**A table of substitution energy and gap between filled and empty levels for point defects in crystals that contain oxygen**

We used VASP with r2SCAN+D3(BJ) to calculate the substitution energy and gap between filled and empty levels of 7 point defects in crystals that contain oxygen, and the table summarizes what came out.

```json
[
  {"crystal": "MgSnO2", "crystal structure": "Pm", "defect": "Ga-doped, cell of 24 atoms", "substitution energy (eV)": 3.60, "gap between filled and empty levels (eV)": 0.0},
  {"crystal": "AlClO", "crystal structure": "Pmmn", "defect": "F-doped, cell of 24 atoms", "substitution energy (eV)": 3.42, "gap between filled and empty levels (eV)": 1.7},
  {"crystal": "HgO", "crystal structure": "Pnma", "defect": "P-doped, cell of 32 atoms", "substitution energy (eV)": 2.04, "gap between filled and empty levels (eV)": 0.6},
  {"crystal": "Bi2BrClO2", "crystal structure": "P4mm", "defect": "Cd-doped, cell of 24 atoms", "substitution energy (eV)": 1.94, "gap between filled and empty levels (eV)": 0.0},
  {"crystal": "NiO2", "crystal structure": "CdI2 type", "defect": "Co-doped, cell of 54 atoms", "substitution energy (eV)": -0.41, "gap between filled and empty levels (eV)": 0.7},
  {"crystal": "AgNO2", "crystal structure": "Imm2", "defect": "C-doped, cell of 32 atoms", "substitution energy (eV)": -1.28, "gap between filled and empty levels (eV)": 0.4},
  {"crystal": "Te6Br2O11", "crystal structure": "Cmcm", "defect": "Al-doped, cell of 38 atoms", "substitution energy (eV)": -2.47, "gap between filled and empty levels (eV)": 0.1}
]
```

The substitution energy does not follow the gap between filled and empty levels in any evident way here.